For 8 crystals with the half-Heusler structure, we calculated effective electron mass, effective hole mass and band gap with PBEsol as implemented in FLEUR MaX-R8.1, and the results are collected below. The structures used here had already been relaxed with r2SCAN. Unlike the other columns, the mean atomic mass needs no calculation, since the formula fixes it.

\begin{tabular}{lrrrr}
\hline
crystal & mean atomic mass (u) & electron mass (mₑ) & hole mass (mₑ) & band gap (eV) \\
\hline
TiCoBi & 105 & 2.09 & 0.661 & 0.92 \\
TiPdGe & 76 & 1.14 & 0.834 & 0.68 \\
ZrPdGe & 90 & 0.69 & 0.519 & 0.66 \\
HfPdGe & 119 & 0.63 & 0.444 & 0.58 \\
LiGaC & 30 & 0.30 & 0.273 & 0.93 \\
TaIrGe & 149 & 0.27 & 0.655 & 0.90 \\
LiAlC & 15 & 0.26 & 0.423 & 0.73 \\
NbRhPb & 134 & 0.21 & 0.429 & 0.79 \\
\hline
\end{tabular}

The band gap runs from 0.58 eV for HfPdGe up to 0.93 eV for LiGaC. In this table, the band gap and the effective hole mass show no clear relation to each other. For TiCoBi the band gap is 0.92 eV, for LiGaC it is 0.93 eV, which is nearly the same. The effective hole mass, however, is 0.661 mₑ for TiCoBi and 0.273 mₑ for LiGaC.